### Density of states near the Fermi level and volume per atom for a set of crystals of space group P-3m1

The density of states near the Fermi level and volume per atom given here for 15 crystals of space group P-3m1 came from r2SCAN+rVV10 calculations run in the unnamed plane-wave code. Unlike the other columns, the mean atomic mass came directly from the formula of each crystal.

| crystal | DOS within 0.2 eV of the Fermi level (states/eV per atom) | mean atomic mass (u) | volume per atom (Å³) |
|---|---|---|---|
| Al2PN | 0.28 | 25 | 11.6 |
| ScBP2 | 0.24 | 29 | 15.0 |
| Ga2Fe2O5 | 0.25 | 37 | 10.8 |
| Co2NiSi6 | 0.21 | 38 | 12.5 |
| Al3Ni2 | 0.24 | 40 | 13.4 |
| CrGa2S4 | 0.52 | 46 | 20.2 |
| TiAlMoC | 0.29 | 46 | 13.4 |
| Ga2PN | 0.31 | 46 | 12.9 |
| AlBAs2 | 0.29 | 47 | 15.9 |
| Ti3Al2Mo | 0.39 | 49 | 15.8 |
| BaEuSi4 | 0.41 | 67 | 22.9 |
| In2PN | 0.34 | 69 | 16.6 |
| VSnSe4 | 0.41 | 81 | 23.4 |
| TaSnSe4 | 0.35 | 103 | 24.2 |
| ZrSnTe4 | 0.26 | 120 | 32.0 |

In most pairs of crystals, the one with the larger volume per atom also had the higher mean atomic mass. Not every pair followed it. ScBP2 had a larger volume per atom than Ga2PN (15.0 Å³ against 12.9 Å³), but a mean atomic mass of 29 u, which was lower than the 46 u of Ga2PN. The volume per atom ranged from 10.8 Å³ for Ga2Fe2O5 to 32.0 Å³ for ZrSnTe4. The 3 crystals that contain tin averaged 26.5 Å³ in volume per atom, while all other crystals averaged 15.1 Å³. For the series Al2PN 11.6 Å³, Ga2PN 12.9 Å³, In2PN 16.6 Å³, where one element was replaced by the next heavier one in its group each time, the volume per atom rose throughout.